Calculated band gaps of crystals that contain zirconium

Values of band gaps for 6 crystals that contain zirconium are given below. They were calculated with CP2K at the PBEsol level. Structures were taken from an earlier relaxation with HSE06. The mean atomic mass is not a calculated result. It follows from the formula.

| crystal | structure | mean atomic mass (u) | band gap (eV) |
|---|---|---|---|
| ZrHf2SiC4 | P3m1 | 65.54 | 0.99 |
| Ba3Zr2TiO9 | P-3m1 | 52.42 | 2.46 |
| Ba3Zr2PbO9 | P-3m1 | 63.04 | 3.05 |
| Ba3Zr2HfO9 | P-3m1 | 61.13 | 3.18 |
| SrZrO3 | R-3c | 45.37 | 3.71 |
| ZrSiO4 | I4_1/amd | 30.55 | 4.63 |

ZrSiO4 has the largest band gap in the table, at 4.63 eV. ZrHf2SiC4 has the smallest, at 0.99 eV. Crystals with a higher mean atomic mass mostly have a smaller band gap. An exception: Ba3Zr2PbO9 has a higher mean atomic mass than Ba3Zr2TiO9 (63.04 u against 52.42 u), yet its band gap of 3.05 eV is larger than the 2.46 eV of Ba3Zr2TiO9.